# Maximum zone-centre phonon frequency without LO shift, mean nearest-neighbour distance and minimum optical phonon frequency of selected crystals that contain lead

For 6 crystals that contain lead we give the maximum zone-centre phonon frequency without LO shift, mean nearest-neighbour distance and minimum optical phonon frequency. All values were computed with PW91 using SIESTA 5.4.2.

| crystal | structure | max. phonon at Γ, no LO shift (cm⁻¹) | mean nearest-neighbour distance (Å) | min. optical phonon at Γ (cm⁻¹) |
|---|---|---|---|---|
| Mg2Pb | antifluorite | 179.14 | 3.00 | 157.84 |
| PdPbS2 | Imma | 343.78 | 2.49 | 23.98 |
| PbO2 | rutile | 569.54 | 2.24 | -93.60 |
| Ba2SnPbO6 | P4/mmm | 613.01 | 2.30 | 59.39 |
| BaZr2PbO6 | Pmm2 | 702.70 | 2.20 | 49.56 |
| SrTi2PbO6 | Fm-3m | 804.74 | 2.14 | -122.09 |

The largest mean nearest-neighbour distance belongs to Mg2Pb (3.00 Å) and the smallest to SrTi2PbO6 (2.14 Å). On the whole, the mean nearest-neighbour distance is smaller where the maximum zone-centre phonon frequency without LO shift is higher. Compare Ba2SnPbO6 with PbO2: the maximum zone-centre phonon frequency without LO shift is 613.01 cm⁻¹ and 569.54 cm⁻¹ respectively, so Ba2SnPbO6 has the higher maximum zone-centre phonon frequency without LO shift, yet its mean nearest-neighbour distance is larger (2.30 Å against 2.24 Å). Negative values in the phonon table are to be read as imaginary frequencies. Their presence shows that the structure, as given, is unstable.